# Crystals of space group P2/m that contain gold: lattice parameter c and lattice parameter b

The following table gives lattice parameter c and lattice parameter b for 6 crystals of space group P2/m that contain gold. Each value is a calculated one. The method is PBEsol, and the program is the unnamed code.

```
crystal,c (Å),b (Å)
CuAuPd,6.6174,2.8952
Ni2CuAuSn4,7.0290,4.0549
In4Co7Au,7.4557,4.2157
In4Ni7Au,7.4920,4.2169
CaCuAuSn2,10.4760,4.3282
In4Cu7Au,7.6639,4.3465
```

In most cases, a larger lattice parameter c comes with a larger lattice parameter b. CaCuAuSn2 and In4Cu7Au go against this trend. CaCuAuSn2 has the larger lattice parameter c of the two, 10.4760 Å against 7.6639 Å. Yet its lattice parameter b is smaller: 4.3282 Å against 4.3465 Å. A mean lattice parameter b of 4.2597 Å holds for the 3 crystals that contain indium. The other crystals have a mean lattice parameter b of 3.7594 Å.